## Values of shear modulus, transverse speed of sound and longitudinal speed of sound calculated for crystals that contain magnesium

Calculations with SevenNet-l3i5, carried out in SevenNet 0.13.0, provided the shear modulus, transverse speed of sound and longitudinal speed of sound of the 18 crystals that contain magnesium given in the table.

```
crystal         structure  shear modulus (GPa)  transverse speed of sound (km/s)  longitudinal speed of sound (km/s)
Mg2HfSiAs4            I-4                   12                             1.673                               3.968
Mg6Te4SeS              P3                   14                             2.031                               3.979
MgMn2Te3            P-3m1                   14                             1.590                               3.207
Sr2MgB2S6            C2/m                   15                             2.239                               4.489
MgZnHg2Se4          I-42m                   15                             1.589                               3.301
Mg2Hg2SeS3           P3m1                   16                             1.780                               3.733
Mg2ZnCdSe4           C2/m                   17                             1.782                               4.077
Ca2MgCd2HgO6           Cm                   24                             2.073                               4.709
YMg4NbO8              I-4                   27                             2.853                               5.952
MgZrInC             P-6m2                   28                             2.275                               4.284
Ba3MgZn2B3O9F3         R3                   30                             2.570                               5.123
Mg4SnPbO8           F-43m                   50                             3.046                               5.894
Mg3GaInO6             R3m                   51                             3.416                               6.685
MgZn2SiO5          P4/nmm                   53                             3.451                               7.058
Mg3Al2O6              R3m                   54                             4.142                               8.521
Mg2ZnCdO4          P4/mmm                   68                             3.533                               6.754
Mg2HfGeO6              R3                   77                             3.573                               6.425
Mg2TiGeO6              R3                   80                             4.323                               7.976
```

Of the crystals listed, Mg2TiGeO6 has the highest transverse speed of sound (4.323 km/s) and MgZnHg2Se4 the lowest transverse speed of sound (1.589 km/s). The longitudinal speeds of sound and transverse speeds of sound in the table are broadly correlated: crystals with a higher longitudinal speed of sound mostly show a higher transverse speed of sound. One deviation from the trend is found when Ca2MgCd2HgO6 is compared with MgZrInC: with a higher longitudinal speed of sound (4.709 km/s against 4.284 km/s), Ca2MgCd2HgO6 nevertheless has a transverse speed of sound that is lower (2.073 km/s against 2.275 km/s). The mean transverse speed of sound amounts to 3.298 km/s for the 10 crystals that contain oxygen and to 1.870 km/s for all other crystals in the table.